Calculated maximum gap near the Fermi level and change in volume per atom for point defects in crystals that contain tungsten

For each of 10 point defects in crystals that contain tungsten, the maximum gap near the Fermi level and change in volume per atom were calculated with LDA, using SIESTA 5.4.2, and are entered in the table.

| crystal | crystal structure | defect | max. gap near the Fermi level (eV) | change in volume (%) |
|---|---|---|---|---|
| MgWO4 | P2/c | S-doped, cell of 24 atoms | 2.073 | 5.768 |
| WMoTeSe3 | P3m1 | Sb-doped, cell of 24 atoms | 0.201 | 4.171 |
| W4Se5S3 | Pm | 25% Ta | 0.378 | 1.127 |
| WMoSe2S2 | P-6m2 | Nb-doped, cell of 24 atoms | 0.570 | 0.555 |
| W3MoTe4Se4 | Pmm2 | Bi-doped, cell of 24 atoms | 0.614 | 0.425 |
| W2SeS3 | P3m1 | 12.5% Ta | 0.442 | 0.265 |
| WS2 | P6_3/mmc | Mo-doped, +2.4% biaxial strain in the (0001) plane, cell of 24 atoms | 0.504 | 0.006 |
| W2Te3Se | P3m1 | I-doped, cell of 24 atoms | 0.395 | -0.239 |
| W2TeSe2S | P3m1 | As-doped, cell of 24 atoms | 0.428 | -0.671 |
| W4Te3Se5 | Cm | 10% P | 0.456 | -0.718 |

The largest change in volume per atom in the table is that of S-doped MgWO4 (5.768 %), the smallest that of W4Te3Se5 with 10% P (-0.718 %). Plotted against the maximum gap near the Fermi level, the change in volume per atom would show no clear pattern for these entries.